# Formation energy and mean nearest-neighbour distance calculated for crystals that contain magnesium

The table lists the formation energy and mean nearest-neighbour distance of 7 crystals that contain magnesium, calculated with revPBE+D3(BJ) in Quantum ESPRESSO. The column with the mean atomic mass follows from the formula alone.

| crystal | formation energy (eV/atom) | mean nearest-neighbour distance (Å) | mean atomic mass (u) |
|---|---|---|---|
| Mg2Si (antifluorite) | −0.16 | 2.6945 | 25.6 |
| MgHgS2 (R3m) | −0.87 | 2.4582 | 72.3 |
| Mg2Sb (antifluorite) | −0.09 | 2.9144 | 56.8 |
| Mg2Pb (antifluorite) | −0.01 | 2.9233 | 85.3 |
| MgO (rock salt) | −2.83 | 2.0980 | 20.2 |
| Mg2SeS (P3m1) | −1.37 | 2.4545 | 39.9 |
| Mg2Ge (antifluorite) | −0.28 | 2.7201 | 40.4 |

The formation energy and the mean nearest-neighbour distance tend to rise together: a higher formation energy usually comes with a larger mean nearest-neighbour distance. The tendency fails for Mg2Si and Mg2Ge. Although Mg2Si has the higher formation energy, −0.16 eV/atom against −0.28 eV/atom, its mean nearest-neighbour distance of 2.6945 Å is smaller than the 2.7201 Å of Mg2Ge. The formation energy ranges from −2.83 eV/atom for MgO to −0.01 eV/atom for Mg2Pb.